For 16 crystals that contain aluminium, the volume per atom and elastic constant C13 were calculated with PET-OMat-S using UPET, and the results are given in the table.

| crystal | volume per atom (Å³) | C13 (GPa) |
|---|---|---|
| Al7Co (P-6m2) | 15.4 | 58 |
| Ti5Al10Mo (P4mm) | 15.8 | 73 |
| Al3GaIn2P6 (P3m1) | 22.6 | 36 |
| Al2GaN3 (I-4m2) | 11.0 | 136 |
| Al2BAs2P (P3m1) | 19.5 | 45 |
| Al2Cd (CdI2 type) | 18.7 | 53 |
| Ti3Cr3Al2C4 (P3m1) | 11.5 | 101 |
| Mn2ZnAl (P4/mmm) | 13.4 | 65 |
| TiAl2Pd3 (P-3m1) | 15.1 | 104 |
| Al2CuAsTe2 (I-4m2) | 26.4 | 43 |
| Hf2AlAsTe2 (P-4m2) | 22.7 | 32 |
| AlNi2Cu4Pt (R-3m) | 12.3 | 96 |
| Zr3Ti2Al (R32) | 20.1 | 66 |
| Ti3Al2W3C4 (P3m1) | 12.3 | 137 |
| AlGaBiSb (P3m1) | 31.9 | 19 |
| TiAlCoRh (P4mm) | 13.5 | 145 |

An inverse relation between elastic constant C13 and volume per atom is seen: the crystals with a higher elastic constant C13 mostly show a smaller volume per atom. Counter to the trend, TiAlCoRh shows a volume per atom of 13.5 Å³, which is larger than the 11.5 Å³ found for Ti3Cr3Al2C4, even though TiAlCoRh has the higher elastic constant C13 (145 GPa against 101 GPa). The tendency is also broken by Ti5Al10Mo and Mn2ZnAl. The elastic constant C13 of Ti5Al10Mo (73 GPa) is higher than that of Mn2ZnAl (65 GPa), but the volume per atom of Ti5Al10Mo (15.8 Å³) is larger than the 13.4 Å³ reported for Mn2ZnAl. For the remaining crystals the mean volume per atom is 16.4 Å³, whereas for the 3 crystals that contain arsenic it is 22.9 Å³.